# Summary of computed electron affinity, minimum direct gap and surface energy for films that contain sodium

Calculations with PBEsol, carried out in VASP, gave the electron affinity, minimum direct gap and surface energy of 7 films that contain sodium shown in the table.

| crystal | crystal structure | film | electron affinity (eV) | minimum direct gap (eV) | surface energy (J/m²) |
|---|---|---|---|---|---|
| NaAgO2(100) | C2/m | 5.6 Å | 4.8 | 1.06 | 0.25 |
| Na3LiS4(11-20) | P-6m2 | 10.8 Å | 3.1 | 1.15 | 0.37 |
| Na2O(111) | antifluorite | 12.8 Å | 1.4 | 1.65 | 0.37 |
| NaLiV2O6(001) | C2/c | 5.4 Å | 4.0 | 3.20 | 0.39 |
| NaYSO(11-20) | P3m1 | 8.5 Å | 2.0 | 3.00 | 0.44 |
| NaMgF3(100) | Pnma | 11.0 Å | 2.2 | 5.92 | 0.70 |
| NaYbS2(11-20) | R-3m | 5.8 Å | 2.8 | 1.77 | 1.04 |

In most cases, a higher surface energy was accompanied by a larger minimum direct gap. For NaYbS2(11-20) and NaLiV2O6(001), the relation was reversed: NaYbS2(11-20) had the higher surface energy (1.04 J/m², compared with 0.39 J/m²), yet its minimum direct gap (1.77 eV) was smaller than that of NaLiV2O6(001) (3.20 eV).